Density and basal-plane Drude plasma energy of crystals that contain titanium

This section treats 15 crystals that contain titanium. The table gives their density and basal-plane Drude plasma energy, each computed with PBEsol in the unnamed code.

| crystal | density (g/cm³) | basal-plane Drude plasma energy (eV) |
|---|---|---|
| ScTi5 (P-62m) | 4.46 | 3.2 |
| TiNbAl2 (I-4m2) | 5.00 | 3.4 |
| Ti2AlN (R-3m) | 4.37 | 3.5 |
| TiIn2Ag (P3m1) | 7.93 | 3.5 |
| TiTa2N3 (P-6m2) | 12.16 | 3.7 |
| ZrTiVC2 (R3m) | 5.81 | 3.8 |
| Ti2In (I4/mmm) | 6.44 | 4.2 |
| ZrTiN2 (R3m) | 5.21 | 4.3 |
| TiCu2Ag (I-4m2) | 8.46 | 4.3 |
| TiAl3 (I4/mmm) | 3.44 | 4.4 |
| TiNb2Ru3 (P-3m1) | 9.88 | 4.5 |
| TiAl5 (R32) | 3.17 | 4.6 |
| Ti2AlRu3 (P4/mmm) | 8.53 | 5.0 |
| LiTiO2 (P-3m1) | 3.99 | 5.5 |
| TiWN (P4/nmm) | 11.62 | 6.2 |

TiWN shows the highest basal-plane Drude plasma energy in the table (6.2 eV), while ScTi5 shows the lowest (3.2 eV). Knowing the basal-plane Drude plasma energy of a crystal in this table tells little about its density.